Crystals that contain oxygen: elastic constant C13 and heat capacity at 300 K

Using UPET and PET-OMAD-S, the elastic constant C13 and heat capacity at 300 K were calculated for 10 crystals that contain oxygen, as listed in the table below.

| crystal | structure | C13 (GPa) | isobaric heat capacity at 300 K (J/(K·mol of atoms)) |
|---|---|---|---|
| Rh2O3 | R-3c | 200.1 | 18 |
| BiPO4 | I4_1/a | 100.7 | 18 |
| AlAgO2 | P6_3/mmc | 68.6 | 19 |
| CO2 | P4_32_12 | 61.1 | 12 |
| ZrHfO4 | I4_1/a | 60.7 | 19 |
| CaMgC2O6 | R-3 | 58.0 | 16 |
| CaMoO4 | I4_1/a | 49.3 | 19 |
| KTlO2 | R-3m | 42.2 | 23 |
| NaYO2 | R-3m | 33.6 | 22 |
| BaO | NiAs type | 30.8 | 24 |

In general, where the heat capacity at 300 K is higher, the elastic constant C13 is lower, with some exceptions. AlAgO2 does not fit this tendency. Its heat capacity at 300 K is higher than that of CaMgC2O6 (19 J/(K·mol of atoms) against 16 J/(K·mol of atoms)), yet its elastic constant C13 is higher (68.6 GPa against 58.0 GPa).

Likewise, Rh2O3 does not follow the pattern relative to CO2. Its heat capacity at 300 K is higher (18 J/(K·mol of atoms), compared with 12 J/(K·mol of atoms) for CO2), and yet its elastic constant C13 of 200.1 GPa is higher than the value of 61.1 GPa for CO2. The heat capacity at 300 K ranges from 12 J/(K·mol of atoms) for CO2 up to 24 J/(K·mol of atoms) for BaO.